Calculated minimum optical phonon frequency, density of states near the Fermi level, formation energy and shear modulus for crystals that contain tungsten

The minimum optical phonon frequency, density of states near the Fermi level, formation energy and shear modulus given below were computed for 6 crystals that contain tungsten at the PBEsol level, with the unnamed plane-wave code used for all runs.

| crystal | min. optical phonon at Γ (cm⁻¹) | DOS within 0.2 eV of the Fermi level (states/eV per atom) | formation energy (eV/atom) | shear modulus (GPa) |
|---|---|---|---|---|
| VWO4 (I-4m2) | 152.0 | 0.341 | -2.1707 | 124 |
| CrW3C2N2 (Fmm2) | 161.9 | 0.378 | -0.3714 | 249 |
| NbW5 (Cmmm) | 63.1 | 0.418 | -0.0319 | 138 |
| WMo8 (I4/mmm) | 126.0 | 0.607 | -0.0052 | 131 |
| VWN (R3m) | 139.7 | 0.615 | -0.5937 | 100 |
| Al6CuW (P4/mmm) | 47.9 | 0.639 | 0.0021 | 28 |

A higher density of states near the Fermi level mostly goes together with a lower shear modulus in this table. A counterexample is given by NbW5 and VWO4. Although NbW5 has the higher density of states near the Fermi level (0.418 states/eV per atom against 0.341 states/eV per atom), a higher shear modulus is obtained for it (138 GPa against 124 GPa).